# Mean nearest-neighbour distance and formation energy of crystals of space group Cmmm that contain molybdenum

This table contains calculated values of mean nearest-neighbour distance and formation energy for 11 crystals of space group Cmmm that contain molybdenum. The calculations used PBE and were carried out in CP2K 2026.2. The mean atomic mass follows from the chemical formula and is therefore not an output of the calculations.

| crystal | mean nearest-neighbour distance (Å) | mean atomic mass (u) | formation energy (eV/atom) |
|---|---|---|---|
| MoTe2S9 | 2.358 | 53.31 | 0.31 |
| WMo3 | 2.738 | 117.92 | 0.00 |
| ZrNbMo2N4 | 2.201 | 54.01 | −0.76 |
| WMoSi2Ge2 | 2.645 | 80.20 | −0.14 |
| MoSiO4 | 1.827 | 31.34 | −2.11 |
| MoTe2Se9 | 2.558 | 88.49 | 0.41 |
| AgMo3 | 2.721 | 98.93 | 0.24 |
| W5Mo | 2.749 | 169.19 | 0.00 |
| W2MoSe9 | 2.472 | 97.86 | 0.14 |
| W2MoS8O | 2.290 | 61.34 | −0.13 |
| WMoO4 | 1.980 | 57.30 | −1.90 |

The largest mean nearest-neighbour distance in the table belongs to W5Mo (2.749 Å), the smallest to MoSiO4 (1.827 Å). Crystals with a higher mean atomic mass mostly have a larger mean nearest-neighbour distance as well. The tendency does not hold for W2MoSe9 compared with WMoSi2Ge2. Although the mean atomic mass of W2MoSe9 is higher (97.86 u against 80.20 u), its mean nearest-neighbour distance, 2.472 Å, is smaller than the 2.645 Å of WMoSi2Ge2.